### Films that contain lithium: minimum direct gap, surface energy and electron affinity

We report here the minimum direct gap, surface energy and electron affinity of 11 films that contain lithium, each calculated with PBEsol in Quantum ESPRESSO 7.5.

```
crystal            crystal structure    film  minimum direct gap (eV)  surface energy (J/m²)  electron affinity (eV)
Li2SnN2(10-11)                 P-3m1  10.0 Å                     0.79                   1.44                     2.3
CaLiGaAs2(11-20)                P3m1   6.2 Å                     0.73                   0.70                     3.7
Ba2LiReO6(110)                 Fm-3m   5.7 Å                     2.45                   0.62                     3.2
LiNbO3(11-20)                    R-3   5.2 Å                     3.74                   0.59                     3.5
Li2S(110)               antifluorite  12.0 Å                     3.47                   0.57                     1.9
LiAgF2(11-20)               P6_3/mmc   7.3 Å                     1.73                   0.56                     4.5
LiSbTe2(11-20)                 P-3m1   8.5 Å                     0.64                   0.39                     4.1
LiAuTe4(010)                    P2/c   4.4 Å                     1.02                   0.25                     4.2
Li5BrCl4(010)                   Immm  10.3 Å                     4.92                   0.16                     1.3
LiBr(001)                  rock salt  10.8 Å                     4.96                   0.15                     1.7
Rb2LiRhCl6(10-10)              P-3m1  17.9 Å                     1.65                   0.12                     3.6
```

At 4.96 eV, the minimum direct gap of LiBr(001) is the largest in the table. That of LiSbTe2(11-20), 0.64 eV, is the smallest. There is a clear tendency for the minimum direct gap to be smaller in crystals whose electron affinity is larger. One departure from this trend involves LiAgF2(11-20) and Li2SnN2(10-11): although the electron affinity of LiAgF2(11-20) is larger (4.5 eV versus 2.3 eV), its minimum direct gap, 1.73 eV, is larger than that of Li2SnN2(10-11), 0.79 eV.